## Net spin moments per atom, calculated for crystals that contain silver

Using r2SCAN in VASP 6.6.1, the net spin moments per atom were calculated for 9 crystals that contain silver, and the results are tabulated below. Structures come from an earlier relaxation with PBE+U. The mean atomic mass is fixed by the formula and does not depend on the calculations.

| crystal | structure | net moment per atom (μB) | mean atomic mass (u) |
|---|---|---|---|
| VAgW2O8 | C2/c | 0.167 | 54.54 |
| V2CdAg2O7 | P-42_1m | 0.000 | 45.17 |
| LiMnAgO2 | C2/c | 0.000 | 40.35 |
| AlCoAg2F7 | Imma | 0.000 | 39.51 |
| Zr2NiAgF11 | C2/m | 0.133 | 37.20 |
| BaV2AgF11 | I4/m | 0.133 | 37.07 |
| Mn2Cu3AgF12 | Cmmm | 0.333 | 35.35 |
| LiMnAgF4 | P4_122 | 0.713 | 35.11 |
| Li4Mn2Ag2O7 | C2 | 0.533 | 31.02 |

Splitting the table, the 4 crystals that contain manganese give a mean net spin moment per atom of 0.395 μB, and the rest give 0.087 μB. The net spin moment per atom and the mean atomic mass broadly run in opposite directions: crystals with a larger net spin moment per atom generally have a lower mean atomic mass. VAgW2O8 and AlCoAg2F7 run against this: VAgW2O8 has the larger net spin moment per atom (0.167 μB against 0.000 μB), yet its mean atomic mass is higher, 54.54 u against 39.51 u.